**Computed density, volume per atom and lattice parameter b for crystals of space group Immm that contain carbon**

The density, volume per atom and lattice parameter b in this table came from r2SCAN calculations run in the unnamed code, one for each of the 10 crystals of space group Immm that contain carbon.

| crystal | density (g/cm³) | volume per atom (Å³) | b (Å) |
|---|---|---|---|
| LiC | 1.3 | 11.66 | 4.8223 |
| Ca3MgC8 | 2.1 | 16.14 | 6.2579 |
| Ta2NbC3 | 12.2 | 11.16 | 4.4698 |
| Ta3Mo2C5 | 12.2 | 10.82 | 4.4256 |
| ZrTa6C7 | 13.2 | 11.34 | 4.4984 |
| Ta6VC7 | 13.3 | 10.85 | 4.4350 |
| Ta6NbC7 | 13.5 | 11.13 | 4.4693 |
| Hf2Ta3C5 | 13.7 | 11.60 | 4.5279 |
| HfTa6C7 | 14.2 | 11.27 | 4.4879 |
| Ta3W2C5 | 14.9 | 10.80 | 4.4192 |

Every crystal held the same place in the order by lattice parameter b as in the order by volume per atom. Looking down the lattice parameter b column, Ca3MgC8 came out on top with 6.2579 Å, while Ta3W2C5 was at the other end with 4.4192 Å.